**Volume per atom, density of states near the Fermi level and basal-plane Drude plasma energy of crystals that contain lithium from calculation**

Using GPAW with PBE, the volume per atom, density of states near the Fermi level and basal-plane Drude plasma energy were calculated for 8 crystals that contain lithium, and the table below presents them side by side. The column for mean atomic mass stands apart from the rest, because it is determined by the formula rather than obtained from the calculations.

| crystal | structure | volume per atom (Å³) | DOS within 0.2 eV of the Fermi level (states/eV per atom) | mean atomic mass (u) | basal-plane Drude plasma energy (eV) |
|---|---|---|---|---|---|
| LiIr | WC type | 13.58 | 0.65 | 99.58 | 8.5 |
| LiRh | WC type | 13.54 | 0.90 | 54.92 | 8.5 |
| LiPt | WC type | 14.06 | 0.32 | 101.01 | 7.9 |
| LiPd | WC type | 14.20 | 0.32 | 56.68 | 6.9 |
| LiAg | I4_1/amd | 16.49 | 0.33 | 57.41 | 6.1 |
| Li3Ga2 | R-3m | 15.48 | 0.19 | 32.05 | 5.8 |
| Li3In2 | R-3m | 19.11 | 0.22 | 50.09 | 5.7 |
| Li3Al2 | R-3m | 16.24 | 0.20 | 14.96 | 5.4 |

If we order the crystals by volume per atom, we see that those with a larger volume per atom mostly have a lower basal-plane Drude plasma energy, though not in every case. A counterexample is provided by LiAg, whose volume per atom of 16.49 Å³ is larger than the 15.48 Å³ of Li3Ga2, while its basal-plane Drude plasma energy (6.1 eV) is nevertheless higher than the 5.8 eV of Li3Ga2. Along Li3Al2 5.4 eV, Li3Ga2 5.8 eV, Li3In2 5.7 eV, where only one element changes down its group, the basal-plane Drude plasma energy changes direction along the way rather than moving steadily.